For 8 crystals that contain antimony, the volume per atom, band gap and density were calculated with PBE+D3(BJ), using VASP. The results are collected in the table that follows. The column for mean atomic mass stands apart from the others, since it is obtained from the formula alone.

```
crystal,volume per atom (Å³),band gap (eV),mean atomic mass (u),density (g/cm³)
ScBi2SbTe6 (Cm),31.93,0.618,135.03,7.02
VSbTe4 (P-6m2),26.66,0.000,113.85,7.09
GaSb3Te4Se2 (Cm),28.46,0.000,110.33,6.44
Sb3AsTe3Se3 (R3m),27.62,0.170,105.99,6.37
Sb3AsSe3 (R3m),28.72,0.757,96.73,5.59
In2SbP (P4mm),24.68,0.000,95.59,6.43
Sb4TeSeO4 (C2/m),17.52,0.000,75.76,7.18
Si3Sb2O9 (P6_3/m),13.62,4.083,33.70,4.11
```

As a rule, though not without exceptions, the density falls as the band gap rises. The tendency does not hold everywhere. For ScBi2SbTe6, the band gap is 0.618 eV, above the 0.000 eV of In2SbP, but the density of ScBi2SbTe6, 7.02 g/cm³, is higher than that of In2SbP, 6.43 g/cm³. Separating out the 5 crystals that contain tellurium gives an average band gap of 0.158 eV for this group and 1.613 eV for all others.